What follows is a table of formation energy and volume per atom for 12 crystals that contain hafnium, computed with MACE-MPA-0 in MACE 0.3.16. The mean atomic mass is fixed by the formula, so it is not something the calculations produced.

```
crystal              formation energy (eV/atom)  mean atomic mass (u)  volume per atom (Å³)
Hf2Ir (I4/mcm)                          -0.6952                183.07                  19.9
Hf4Ni4SiGe3 (P-43m)                     -0.7301                 99.56                  16.6
Hf3Nb2C5 (R-3m)                         -0.8465                 78.13                  12.1
Hf2TiN3 (Immm)                          -1.7931                 74.48                  11.1
Hf3Sn3N8 (Imm2)                         -0.7086                 71.69                  13.3
Sc2Hf3C4O (R3m)                         -1.2816                 68.94                  12.5
HfCr2WN4 (P3m1)                         -0.5828                 65.29                   9.8
Hf2TiVN4 (P2/m)                         -1.5876                 63.98                  10.5
ZrHf3O8 (P4/mmm)                        -3.6070                 62.89                  11.0
Zr4HfCN4 (R-3m)                         -1.6143                 61.14                  12.3
Zr2HfGeO8 (P-4m2)                       -2.9840                 46.80                  11.4
HfSiO4 (Ima2)                           -3.1462                 45.10                  25.5
```

The formation energy is highest for HfCr2WN4 (-0.5828 eV/atom) and lowest for ZrHf3O8 (-3.6070 eV/atom). As a rough guide, the crystals whose formation energy is higher are mostly also the ones whose mean atomic mass is higher. An example that does not fit is HfCr2WN4, whose formation energy of -0.5828 eV/atom is higher than the -0.8465 eV/atom of Hf3Nb2C5, while its mean atomic mass, at 65.29 u, is lower than the 78.13 u of Hf3Nb2C5. Averaged over the 4 crystals that contain oxygen, the formation energy is -2.7547 eV/atom. For the remaining crystals the mean is -1.0698 eV/atom.